# Single layers: energy above the bulk and mean nearest-neighbour distance

For 10 single layers we ran CHGNet 0.3.0+D3(BJ) calculations in the chgnet package. The table shows the resulting energy above the bulk and mean nearest-neighbour distance.

```
crystal	energy above the bulk (J/m²)	mean nearest-neighbour distance (Å)
TiS3	0.444	2.258
ZrS3	0.439	2.347
PtS2	0.642	2.396
W2Se3S	0.525	2.477
YGaSe3	0.309	2.547
HfSe2	0.440	2.671
MgI2	0.269	2.913
MnBi2Te4	0.342	2.943
Bi2Te3	0.369	3.106
PbI2	0.187	3.245
```

If you compare pairs of crystals, the one with the larger mean nearest-neighbour distance mostly has the lower energy above the bulk. The tendency does not hold for PtS2 and TiS3. The mean nearest-neighbour distance of PtS2 is 2.396 Å and that of TiS3 is 2.258 Å, but the energy above the bulk of PtS2 (0.642 J/m²) is higher than that of TiS3 (0.444 J/m²). Among these crystals, PbI2 has the largest mean nearest-neighbour distance (3.245 Å) and TiS3 the smallest (2.258 Å).